Band gaps of crystals of three elements

Using Quantum ESPRESSO, the band gaps of the 10 crystals of three elements collected in this table were computed with rSCAN. The geometries used here come from an earlier relaxation with PBE. As for the mean atomic mass, it is fixed by the formula and does not depend on the calculations.

| crystal | structure | mean atomic mass (u) | band gap (eV) |
|---|---|---|---|
| LiCuCl2 | P3m1 | 35.35 | 1.9 |
| TaNb3C4 | P-6m2 | 63.46 | 0.0 |
| Nb3Co12Mo | P4/mmm | 67.62 | 0.0 |
| BaTiO3 | R3m | 46.64 | 3.1 |
| NbRuN2 | P3m1 | 55.50 | 0.0 |
| Zn2CdS3 | P3m1 | 56.56 | 1.8 |
| NaNO3 | R-3c | 17.00 | 3.5 |
| Zr5HfN6 | P-6m2 | 59.89 | 0.0 |
| Mg3ZnO4 | P-43m | 25.29 | 3.2 |
| BaTiO3 | P4mm | 46.64 | 2.3 |

Splitting the table into the 4 crystals that contain oxygen and the rest gives mean values of band gap of 3.0 eV and 0.6 eV, respectively. There is a general tendency for the mean atomic mass to be lower where the band gap is larger. An exception is BaTiO3 (R3m): its band gap (3.1 eV) is larger than that of LiCuCl2 (1.9 eV), yet its mean atomic mass, 46.64 u, is higher than that of LiCuCl2 (35.35 u).